Results for substitution energy and distance to the site's neighbours of point defects in crystals that contain magnesium

Below, 14 point defects in crystals that contain magnesium are listed together with their substitution energy and distance to the site's neighbours, which were obtained from PBE calculations in VASP.

```
crystal     crystal structure                                                                defect  substitution energy (eV)  mean distance to neighbours (Å)
SrMg2N2                 P-3m1                                             C-doped, cell of 30 atoms                       3.6                            2.290
Mg2Cd4SeS5               P3m1                                            Ag-doped, cell of 36 atoms                       3.3                            2.595
Mg4Te2SeS                  Pm                                            Bi-doped, cell of 32 atoms                       3.2                            2.885
MgSn2PbO6                  R3                                            Cl-doped, cell of 30 atoms                       2.8                            2.689
MgZnO2                   P3m1                                            Cu-doped, cell of 36 atoms                       2.6                            2.015
MgZnCd2Se4                I-4                                            Na-doped, cell of 32 atoms                       1.8                            2.780
MgZn2HgS4                P3m1                                            As-doped, cell of 32 atoms                       1.4                            2.529
SrCa2MgSi2             P2_1/c                                            Ti-doped, cell of 24 atoms                       1.4                            3.004
LiMg2Pt                  R-3m     In-doped, +2% biaxial strain in the (111) plane, cell of 32 atoms                       0.6                            2.900
MgPbSeS                   R3m                                            Cl-doped, cell of 28 atoms                       0.3                            2.699
SrCa3Mg8                 P3m1                                             Y-doped, cell of 36 atoms                       0.2                            3.678
Mg3Au                P6_3/mmc  Cu-doped, −0.8% biaxial strain in the (0001) plane, cell of 32 atoms                       0.0                            2.852
Mg2CuAgAs2              P-4m2                                             P-doped, cell of 24 atoms                       0.0                            2.724
MgZn3Cd2O6               P3m1                                            Al-doped, cell of 36 atoms                      −3.6                            1.795
```

Of all entries, C-doped SrMg2N2 has the highest substitution energy, at 3.6 eV, while Al-doped MgZn3Cd2O6 has the lowest, at −3.6 eV. The values show no evident connection between the substitution energy and the distance to the site's neighbours. Neutral defects are considered throughout, with energies referred to the pure elements as the source and sink of the exchanged atoms.